### Computed density and lattice parameter a for crystals of space group P3_221

Below: density and lattice parameter a for 7 crystals of space group P3_221, as calculated with MACE-MPA-0+D3(BJ) in MACE. Mean atomic masses were taken from the formulas, not from the calculations.

| crystal | density (g/cm³) | a (Å) | mean atomic mass (u) |
|---|---|---|---|
| HgSe | 8.8 | 4.29 | 139.8 |
| CdTe | 6.5 | 4.46 | 120.0 |
| HgO | 10.7 | 3.67 | 108.3 |
| SnO2 | 5.3 | 5.20 | 50.2 |
| GeS2 | 3.4 | 5.79 | 45.6 |
| GeO2 | 4.2 | 5.02 | 34.9 |
| SiO2 | 2.6 | 4.92 | 20.0 |

In most cases, a crystal with a higher density showed a smaller lattice parameter a. One case ran the other way: SnO2, with the higher density (5.3 g/cm³ against 2.6 g/cm³ for SiO2), had a lattice parameter a of 5.20 Å, larger than the 4.92 Å of SiO2. At the top of the range for lattice parameter a stood GeS2 with 5.79 Å, and at the bottom stood HgO with 3.67 Å. With one element replaced by the next one down its group, the lattice parameter a went up each time (SiO2 4.92 Å, GeO2 5.02 Å, SnO2 5.20 Å).